Single layers with their computed mean nearest-neighbour distance and work function

Listed are 12 single layers together with their mean nearest-neighbour distance and work function. The numbers come from calculations with r2SCAN+rVV10, run in VASP 6.6.1.

| crystal | mean nearest-neighbour distance (Å) | work function (eV) |
|---|---|---|
| In2O | 2.412 | 4.368 |
| HfTaTe4 | 2.823 | 4.561 |
| Ti2Te2C | 2.379 | 4.634 |
| YCl | 2.768 | 4.672 |
| HfTaTe2S2 | 2.597 | 4.678 |
| CoPS3 | 2.115 | 4.744 |
| TaTeSe | 2.661 | 5.191 |
| In2GeTe4 | 2.902 | 5.332 |
| PtS | 2.314 | 5.503 |
| TaSe2 | 2.598 | 5.566 |
| SnTeSe | 2.812 | 5.599 |
| NbS2 | 2.475 | 6.222 |

In this table the mean nearest-neighbour distance and the work function show no clear relation to each other. Although the mean nearest-neighbour distance of HfTaTe4 (2.823 Å) nearly matches that of SnTeSe (2.812 Å), the work function of HfTaTe4 is 4.561 eV, well away from the 5.599 eV of SnTeSe.